The elastic constant C33, mean nearest-neighbour distance and Grüneisen parameter of crystals that contain cobalt

The table lists the elastic constant C33, mean nearest-neighbour distance and Grüneisen parameter of 9 crystals that contain cobalt, calculated with PBEsol in VASP.

| crystal | C33 (GPa) | mean nearest-neighbour distance (Å) | Grüneisen parameter at 300 K |
|---|---|---|---|
| NbCo2Ir (P4/mmm) | 432.0 | 2.61 | 2.022 |
| Co4Si3Ge (R3) | 385.2 | 2.31 | 1.859 |
| CoSb (NiAs type) | 259.5 | 2.55 | 1.843 |
| LuCo3B2 (P6/mmm) | 349.5 | 2.18 | 1.555 |
| YCo3B2 (P6/mmm) | 325.2 | 2.19 | 1.555 |
| LuYCo6B4 (P6/mmm) | 337.7 | 2.18 | 1.554 |
| CaCo2Ge2 (I4/mmm) | 163.2 | 2.46 | 1.463 |
| CoAgO2 (P6_3/mmc) | 385.5 | 1.95 | 1.306 |
| YCo2B2 (I4/mmm) | 200.8 | 2.16 | 1.062 |

- On the whole, the mean nearest-neighbour distance increases with the Grüneisen parameter, though the trend admits exceptions.
- Take LuCo3B2 and CaCo2Ge2. The Grüneisen parameter of LuCo3B2 is larger, 1.555 against 1.463, but its mean nearest-neighbour distance, 2.18 Å, is smaller than that of CaCo2Ge2, 2.46 Å.
- The Grüneisen parameter is largest for NbCo2Ir, with 2.022, and smallest for YCo2B2, with 1.062.